**Maximum gap near the Fermi level, maximum shift of a host atom and outward shift of the neighbours across nitrogen vacancies in crystals that contain nitrogen**

Maximum gap near the Fermi level, maximum shift of a host atom and outward shift of the neighbours, calculated with PBEsol in the unnamed plane-wave code, for 13 nitrogen vacancies in crystals that contain nitrogen. Values are below.

| crystal | crystal structure | defect | max. gap near the Fermi level (eV) | max. shift of a host atom (Å) | mean outward shift of neighbours (Å) |
|---|---|---|---|---|---|
| Sc4InN5 | R-3m | N vacancy (site 3 of 3), cell of 29 atoms | 0.82 | 0.10 | 0.094 |
| Sc6InN7 | C2/m | N vacancy (site 4 of 4), cell of 41 atoms | 0.82 | 0.09 | 0.090 |
| YSc3AlN5 | Cm | N vacancy (next to 4 Sc and 2 Y), cell of 49 atoms | 0.48 | 0.11 | 0.074 |
| ScGaN2 | R-3m | N vacancy, cell of 27 atoms | 0.75 | 0.06 | 0.047 |
| Sc3InN4 | Cmmm | N vacancy (next to 1 In and 5 Sc), cell of 31 atoms | 0.36 | 0.22 | 0.045 |
| Sc3Ga2InN6 | Cm | N vacancy (site 2 of 6), cell of 23 atoms | 0.49 | 0.14 | 0.027 |
| ScAl2N3 | P6_3mc | N vacancy (next to 4 Al), cell of 47 atoms | 2.14 | 0.06 | 0.002 |
| Al3InN4 | P3m1 | N vacancy (site 3 of 4), cell of 31 atoms | 1.45 | 0.07 | 0.000 |
| Al3Ga2InN6 | Cm | N vacancy (site 2 of 6), cell of 35 atoms | 1.89 | 0.16 | -0.020 |
| MgGeN2 | Pna2_1 | N vacancy (site 2 of 2), cell of 31 atoms | 1.55 | 0.10 | -0.032 |
| Si2Ge3SnN8 | R3m | N vacancy (next to 3 Ge and 1 Sn), cell of 27 atoms | 1.42 | 0.39 | -0.081 |
| SiGe5N8 | Pm | N vacancy (site 2 of 8), cell of 27 atoms | 1.39 | 0.22 | -0.086 |
| CsCN | Amm2 | N vacancy, cell of 35 atoms | 2.25 | 0.79 | -0.787 |

Where the outward shift of the neighbours is larger, the maximum gap near the Fermi level is mostly smaller. The N vacancy in ScAl2N3 and the N vacancy in SiGe5N8 go against this. Outward shift of the neighbours: 0.002 Å for the N vacancy in ScAl2N3, -0.086 Å for the N vacancy in SiGe5N8. Maximum gap near the Fermi level: 2.14 eV for the N vacancy in ScAl2N3, 1.39 eV for the N vacancy in SiGe5N8. So the N vacancy in ScAl2N3 has the larger outward shift of the neighbours but the larger maximum gap near the Fermi level. The maximum gap near the Fermi level of the N vacancy in CsCN is the largest here, 2.25 eV. That of the N vacancy in Sc3InN4 is the smallest, 0.36 eV. The 7 crystals that contain scandium average 0.84 eV in maximum gap near the Fermi level. The others average 1.66 eV.